The table below lists the defect formation energy, density of states near the Fermi level and outward shift of the neighbours of 9 aluminium vacancies in crystals that contain phosphorus, calculated with PBEsol in VASP 6.6.1.

```
crystal    crystal structure                                      defect  defect formation energy (eV)  DOS within 0.4 eV of the Fermi level (states/eV per atom)  mean outward shift of neighbours (Å)
AlB2As2P                P3m1  Al vacancy (site 2 of 2), cell of 47 atoms                        −0.588                                                       0.10                                −0.347
AlIn2SbP2              P-3m1                Al vacancy, cell of 23 atoms                         2.146                                                       0.41                                 0.098
Al4In2PN5               P3m1  Al vacancy (site 4 of 4), cell of 35 atoms                         1.589                                                       0.07                                 0.115
Al4Ga2PN5               P3m1  Al vacancy (site 3 of 4), cell of 35 atoms                         6.666                                                       0.17                                 0.359
AlGa3PN3                P3m1                Al vacancy, cell of 31 atoms                         1.119                                                       0.09                                 0.152
AlB3Sb2P2               Cmm2                Al vacancy, cell of 31 atoms                         0.287                                                       0.17                                −0.266
Al2PN                   R-3m                Al vacancy, cell of 27 atoms                        −1.184                                                       0.15                                −0.066
ScAl2P3                P-6m2                Al vacancy, cell of 23 atoms                         3.247                                                       0.49                                −0.027
Al4PN3                  P3m1  Al vacancy (site 3 of 4), cell of 31 atoms                         4.702                                                       0.18                                 0.141
```

The highest defect formation energy in the table was found for the Al vacancy in Al4Ga2PN5, at 6.666 eV. The lowest defect formation energy was that of the Al vacancy in Al2PN, at −1.184 eV. On the whole, the defect formation energy tended to be higher where the outward shift of the neighbours was larger. Comparing the Al vacancy in AlGa3PN3 with the Al vacancy in ScAl2P3 gave an exception. The Al vacancy in AlGa3PN3 had a larger outward shift of the neighbours, 0.152 Å against −0.027 Å, and still a defect formation energy that was lower, 1.119 eV against 3.247 eV.

All defects were treated as neutral. Their energies refer to atoms exchanged with the pure elements.